**Calculated mean nearest-neighbour distance, density and lattice parameter c of crystals of space group I-42m that contain germanium**

This table collects calculated mean nearest-neighbour distance, density and lattice parameter c for 9 crystals of space group I-42m that contain germanium, obtained with LDA in CP2K 2026.2. The mean atomic mass is not a calculated result but follows from the formula. These calculations do not show whether all of these crystals can be made, and some exist only on paper.

```
crystal     mean nearest-neighbour distance (Å)  density (g/cm³)  mean atomic mass (u)   c (Å)
Si7Ge                                    2.3372            2.821                  33.7  10.823
ZnCu2GeTe4                               2.5483            6.126                  96.9  11.837
Cu2HgGeTe4                               2.5785            6.837                 113.8  11.874
SiGe5Sn2                                 2.4564            5.417                  78.6  11.589
Zr3GeO8                                  1.9253            6.209                  39.5  10.326
Cu2HgGeS4                                2.2769            5.791                  66.1  10.370
CdAg2GeTe4                               2.6658            6.148                 113.9  12.493
CdCu2GeSe4                               2.4035            5.882                  78.5  10.976
Si5GeC2                                  2.0402            3.428                  29.6   9.998
```

Crystals with a larger mean nearest-neighbour distance mostly have a larger lattice parameter c as well, though not without exception. Compare Si5GeC2 and Zr3GeO8: the mean nearest-neighbour distance is 2.0402 Å for Si5GeC2 and 1.9253 Å for Zr3GeO8, yet the lattice parameter c of Si5GeC2, 9.998 Å, is smaller than that of Zr3GeO8, 10.326 Å. Of all entries, CdAg2GeTe4 has the largest lattice parameter c, 12.493 Å, and Si5GeC2 the smallest, 9.998 Å. For the 3 crystals that contain tellurium, the mean lattice parameter c comes to 12.068 Å. The remaining crystals average 10.680 Å.